**Calculated minimum direct gaps for crystals that contain zirconium**

For 7 crystals that contain zirconium, the minimum direct gaps were calculated at the GLLB-SC level in GPAW. The results are tabulated below. Before these calculations, all structures were relaxed with r2SCAN+D3(BJ). The mean atomic mass column was taken from the formula, not from the calculations.

```
crystal	structure	mean atomic mass (u)	minimum direct gap (eV)
ZrCl4	P2/c	46.6	6.0
ZrHfCl8	P2	55.3	6.1
ZrGeTe4	Cmc2_1	112.4	0.7
ZrBrN	Pmmn	61.7	3.5
ZrBr4	P2/c	82.2	4.7
ZrS3	P2_1/m	46.9	2.3
ZrHf4Se10	P-3m1	106.3	1.9
```

The upper end of the minimum direct gap range was 6.1 eV, for ZrHfCl8. The lower end was 0.7 eV, for ZrGeTe4. As a rule, where the mean atomic mass was higher, the minimum direct gap was smaller. Against the tendency, ZrBr4 shows a higher mean atomic mass than ZrS3 (82.2 u vs. 46.9 u), while its minimum direct gap is larger (4.7 eV vs. 2.3 eV). The mean atomic mass of ZrCl4 (46.6 u) was close to that of ZrS3 (46.9 u), while the minimum direct gap differed markedly, at 6.0 eV and 2.3 eV.